# Calculated electron affinity, band gap and ionisation energy of films that contain oxygen

Listed here are 16 films that contain oxygen with their electron affinity, band gap and ionisation energy, each obtained from a PBE+D3 calculation in GPAW. The crystal structures used here had been relaxed beforehand with PBE.

| crystal | crystal structure | film | electron affinity (eV) | band gap (eV) | ionisation energy (eV) |
|---|---|---|---|---|---|
| ZnO(001) | rock salt | 13.0 Å | 4.50 | 0.70 | 5.202 |
| ZnSn2O5(001) | Cmcm | 15.6 Å | 5.86 | 0.62 | 6.480 |
| BeO(100) | P4_2/mnm | 9.3 Å | 1.15 | 5.71 | 6.866 |
| In2O3(0001) | R-3c | 7.4 Å | 5.07 | 1.52 | 6.589 |
| BAsO4(100) | I-4 | 4.6 Å | 3.32 | 2.70 | 6.027 |
| Ga2O3(100) | C2/m | 6.1 Å | 5.03 | 2.03 | 7.061 |
| Si2SO3(001) | – | 7 Å, S at the surface | 4.18 | 2.88 | 7.058 |
| Si2SeO3(001) | – | 7 Å, Se at the surface | 4.03 | 2.41 | 6.440 |
| ZnBe3O4(010) | Amm2 | 6.8 Å | 3.81 | 0.49 | 4.306 |
| SiO2(100) | rutile | 10.6 Å | 3.96 | 4.61 | 8.567 |
| Al2O3(0001) | R-3c | 8.7 Å | 1.84 | 4.69 | 6.529 |
| Ge2N2O(010) | Cmc2_1 | 11.7 Å | 4.89 | 1.73 | 6.620 |
| MgO(110) | rock salt | 7.5 Å | 2.73 | 1.89 | 4.626 |
| AlGaO3(0001) | R-3 | 8.9 Å | 3.17 | 3.45 | 6.619 |
| ZnSnO3(100) | C2/m | 10.4 Å | 5.14 | 1.61 | 6.749 |
| CdSnO3(100) | C2/m | 17.4 Å | 6.08 | 0.77 | 6.850 |

Looking across the table, electron affinity tends to fall as band gap rises, although the trend is not strict. Against this trend, Ga2O3(100) has a larger band gap than ZnBe3O4(010) (2.03 eV and 0.49 eV), but its electron affinity of 5.03 eV is larger than the 3.81 eV of ZnBe3O4(010). In the comparison of Si2SO3(001) with MgO(110), we found a further exception. Here Si2SO3(001) has the larger band gap (2.88 eV versus 1.89 eV for MgO(110)), and still its electron affinity is larger (4.18 eV versus 2.73 eV).